# The maximum shift of a host atom, defect formation energy and outward shift of the neighbours of molybdenum vacancies

Collected here are the maximum shift of a host atom, defect formation energy and outward shift of the neighbours of 12 molybdenum vacancies, as obtained from SevenNet-0 calculations in SevenNet.

```
crystal    crystal structure                                                                             defect  max. shift of a host atom (Å)  defect formation energy (eV)  mean outward shift of neighbours (Å)
MoSiC2                  P3m1                                         Mo vacancy (site 1 of 2), cell of 31 atoms                          0.119                         3.844                                 0.024
TaV4Mo                 F-43m                                                       Mo vacancy, cell of 23 atoms                          0.020                         3.773                                -0.010
NbW3Mo3                  R3m                          Mo vacancy (next to 3 Mo, 3 Nb and 2 W), cell of 27 atoms                          0.160                         2.299                                -0.077
TaMo                    Cmmm                                                       Mo vacancy, cell of 31 atoms                          0.164                         2.202                                -0.079
AlPtMo6                 Pm-3                                                       Mo vacancy, cell of 31 atoms                          0.073                         2.047                                -0.011
MoSiGe                  I4mm                                                       Mo vacancy, cell of 26 atoms                          0.113                         1.930                                -0.019
MoN                 P6_3/mmc                                         Mo vacancy (site 1 of 2), cell of 31 atoms                          0.195                         0.929                                -0.018
Ta2Mo2CN3               P3m1                                         Mo vacancy (next to 6 N), cell of 31 atoms                          0.321                         0.882                                 0.041
Ta2WMoN4               P-6m2                                                       Mo vacancy, cell of 31 atoms                          0.231                         0.866                                 0.036
WMoN2                   P3m1                                         Mo vacancy (site 1 of 2), cell of 31 atoms                          0.165                         0.752                                -0.039
NbMo3As4                  Pm  Mo vacancy (site 3 of 3), −1% biaxial strain in the (001) plane, cell of 31 atoms                          0.172                         0.497                                -0.030
NbMoN2                 P-6m2                                                       Mo vacancy, cell of 35 atoms                          0.165                        -0.327                                 0.087
```

Among these crystals, the highest defect formation energy belongs to the Mo vacancy in MoSiC2 (3.844 eV) and the lowest defect formation energy to the Mo vacancy in NbMoN2 (-0.327 eV). A tendency can be seen for the maximum shift of a host atom to be smaller in crystals whose defect formation energy is higher. The Mo vacancy in Ta2Mo2CN3 and the Mo vacancy in NbMoN2 run against this tendency: the defect formation energy of the Mo vacancy in Ta2Mo2CN3 is higher (0.882 eV against -0.327 eV), yet its maximum shift of a host atom is larger (0.321 Å against 0.165 Å). Energies of the defects are given for atoms exchanged with the pure elements, and the defects themselves are neutral.